**Calculated substitution energy, density of states near the Fermi level and distance to the site's neighbours of point defects in crystals that contain nickel**

Values of substitution energy, density of states near the Fermi level and distance to the site's neighbours are given for 10 point defects in crystals that contain nickel. They were obtained from r2SCAN calculations run in the unnamed code.

| crystal | crystal structure | defect | substitution energy (eV) | DOS within 0.4 eV of the Fermi level (states/eV per atom) | mean distance to neighbours (Å) |
|---|---|---|---|---|---|
| CoNi3Si8 | Cmmm | Cu-doped, cell of 24 atoms | 2.12 | 0.22 | 2.38 |
| HfNi2Si2 | I4/mmm | Al-doped, cell of 25 atoms | 1.01 | 0.41 | 2.40 |
| CoNiSi2 | Pmc2_1 | Ga-doped, cell of 32 atoms | 0.70 | 0.32 | 2.47 |
| Al2Ni3Cu3 | P-4m2 | Au-doped, cell of 32 atoms | 0.58 | 0.36 | 2.60 |
| In2Ni3Se2 | R-3m | Fe-doped, cell of 28 atoms | 0.49 | 0.43 | 2.33 |
| V3Ni | Pm-3n | Mo-doped, cell of 32 atoms | 0.36 | 1.28 | 2.72 |
| InNi | CsCl type | Al-doped, cell of 32 atoms | -0.77 | 0.46 | 2.56 |
| MnNi3 | Cu3Au type | Ti-doped, cell of 32 atoms | -0.78 | 0.61 | 2.52 |
| Ni3Pt | Cu3Au type | Mn-doped, cell of 32 atoms | -0.91 | 1.08 | 2.59 |
| ThNi2 | cubic Laves | Pt-doped, cell of 24 atoms | -1.34 | 0.96 | 2.64 |

Crystals with a higher density of states near the Fermi level tend to have a larger distance to the site's neighbours. The trend does not hold for Fe-doped In2Ni3Se2 relative to Ga-doped CoNiSi2: density of states near the Fermi level 0.43 states/eV per atom against 0.32 states/eV per atom, distance to the site's neighbours 2.33 Å against 2.47 Å. The crystal with the higher density of states near the Fermi level thus has the smaller distance to the site's neighbours. No crystal in the table exceeds Mo-doped V3Ni in distance to the site's neighbours (2.72 Å), and none falls below Fe-doped In2Ni3Se2 (2.33 Å). Each defect is neutral, and its energy counts the exchanged atoms against the pure elements.